The table below gives the substitution energy and distance to the site's neighbours for 17 point defects in crystals that contain molybdenum. All values were obtained from r2SCAN calculations carried out in VASP.

| crystal | crystal structure | defect | substitution energy (eV) | mean distance to neighbours (Å) |
|---|---|---|---|---|
| TaMoC2 | P-6m2 | O-doped, cell of 48 atoms | -4.010 | 2.26 |
| WMo3N4 | P-3m1 | V-doped, cell of 32 atoms | -2.172 | 2.18 |
| Ta2WMoC4 | Amm2 | S-doped, cell of 24 atoms | -1.102 | 2.36 |
| TaMoN | P4/nmm | O-doped, cell of 24 atoms | -0.849 | 2.27 |
| NbCuWMo | F-43m | Fe-doped, cell of 32 atoms | -0.670 | 2.69 |
| WMoSi4 | P2 | Ga-doped, cell of 36 atoms | 0.051 | 2.64 |
| TiMo | CsCl type | Hf-doped, cell of 32 atoms | 0.220 | 2.80 |
| TiAl6Mo | C2/m | Zn-doped, cell of 24 atoms | 0.263 | 2.77 |
| MoP | WC type | S-doped, cell of 36 atoms | 0.481 | 2.45 |
| Mo | bcc | Sn-doped, cell of 32 atoms | 0.547 | 2.81 |
| TiTaAl12Mo2 | I4/mmm | Si-doped, cell of 32 atoms | 0.766 | 2.73 |
| WMo2C3 | P-6m2 | Cr-doped, cell of 24 atoms | 1.046 | 2.15 |
| W2MoSi6 | C222 | Mn-doped, cell of 36 atoms | 1.275 | 2.57 |
| Na2MoO4 | spinel | Mn-doped, cell of 28 atoms | 2.184 | 2.18 |
| MoC | P6_3/mmc | In-doped, cell of 32 atoms | 5.446 | 2.36 |
| MoN | P6_3/mmc | Pb-doped, cell of 32 atoms | 6.436 | 2.40 |
| MoSi2 | P6_222 | Sn-doped, cell of 27 atoms | 7.137 | 2.75 |

The distance to the site's neighbours and the substitution energy vary largely independently of one another in the present data. Averaged over the 3 crystals that contain titanium, the distance to the site's neighbours is 2.77 Å, against 2.43 Å for the others. The defects were treated as neutral, and their energies are referenced to atoms exchanged with the pure elements.